Crystals of space group R3m that contain nitrogen: lattice parameter a, density and elastic constant C12

The values in the table are computed ones: the lattice parameter a, density and elastic constant C12 of 9 crystals of space group R3m that contain nitrogen, from LDA runs in CP2K 2026.2.

| crystal | a (Å) | density (g/cm³) | C12 (GPa) |
|---|---|---|---|
| BN | 2.49 | 2.366 | 205.10 |
| GaBN2 | 2.87 | 5.339 | 179.34 |
| B2PN | 2.87 | 3.244 | 94.67 |
| MgGeN2 | 3.18 | 4.439 | 92.92 |
| MgSnN2 | 3.37 | 5.181 | 85.68 |
| Al2PN | 3.42 | 2.815 | 63.31 |
| AlGaPN | 3.48 | 3.898 | 73.75 |
| AlAsPN | 3.78 | 3.800 | 122.58 |
| AlInSbN | 3.86 | 5.532 | 60.42 |

Most crystals with a larger lattice parameter a show a lower elastic constant C12, but this holds as a tendency rather than a rule. The tendency does not hold for AlAsPN and MgSnN2. The lattice parameter a of AlAsPN is larger, 3.78 Å compared with 3.37 Å, but its elastic constant C12, 122.58 GPa, is higher than that of MgSnN2, 85.68 GPa. The elastic constant C12 spans the range from 60.42 GPa for AlInSbN to 205.10 GPa for BN. The 3 crystals that contain boron have a mean elastic constant C12 of 159.70 GPa, the others one of 83.11 GPa.